Listed here are densities of states near the Fermi level for 10 crystals of two elements. They were obtained from calculations with SIESTA at the BLYP level. Structures were taken from a prior relaxation with r2SCAN. The column of mean atomic mass is included for reference and is determined by composition alone.

| crystal | structure | mean atomic mass (u) | DOS within 0.2 eV of the Fermi level (states/eV per atom) |
|---|---|---|---|
| CuIr | R-3m | 127.9 | 1.167 |
| CoMo2 | I4/mcm | 83.6 | 1.110 |
| Ta3Mo5 | Pmmm | 127.8 | 0.543 |
| Cu7Au | P-6m2 | 80.2 | 0.324 |
| AlCu7 | P-6m2 | 59.0 | 0.242 |
| Nb3Au4 | I4/mmm | 152.4 | 0.756 |
| TaPd8 | I4/mmm | 114.7 | 0.717 |
| RhRu2 | C2/m | 101.7 | 0.993 |
| NbN | wurtzite | 53.5 | 0.315 |
| BaSi | Cmcm | 82.7 | 0.292 |

In this table the density of states near the Fermi level is highest for CuIr and lowest for AlCu7, with values of 1.167 states/eV per atom and 0.242 states/eV per atom. There is a tendency for the mean atomic mass to be higher in crystals whose density of states near the Fermi level is higher, with some exceptions. A counterexample is CoMo2 against Ta3Mo5: its density of states near the Fermi level is higher (1.110 states/eV per atom against 0.543 states/eV per atom), but its mean atomic mass of 83.6 u is lower than the 127.8 u of Ta3Mo5.